Crystals of space group P-42_1m and their density, transverse speed of sound, lattice parameter a and Young's modulus

The table lists 6 crystals of space group P-42_1m. For each, it gives the density, transverse speed of sound, lattice parameter a and Young's modulus. All values were calculated with r2SCAN in VASP 6.6.1.

| crystal | density (g/cm³) | transverse speed of sound (km/s) | a (Å) | Young's modulus (GPa) |
|---|---|---|---|---|
| HfSnO4 | 8.126 | 3.570 | 4.7925 | 268.61 |
| RuWO4 | 8.859 | 3.453 | 4.7693 | 281.42 |
| MgSb2O6 | 5.831 | 3.927 | 4.6883 | 229.92 |
| HfGeO4 | 8.017 | 3.932 | 4.6139 | 316.89 |
| GeSnO4 | 6.604 | 4.251 | 4.5883 | 304.37 |
| SnSiO4 | 5.926 | 4.900 | 4.4659 | 357.99 |

SnSiO4 has the highest transverse speed of sound in the table, at 4.900 km/s. RuWO4 has the lowest, at 3.453 km/s. There is an inverse trend here. Where the transverse speed of sound is higher, the lattice parameter a is mostly smaller. An exception is HfSnO4 compared with RuWO4. Its transverse speed of sound is higher: 3.570 km/s versus 3.453 km/s. Its lattice parameter a is larger: 4.7925 Å versus 4.7693 Å.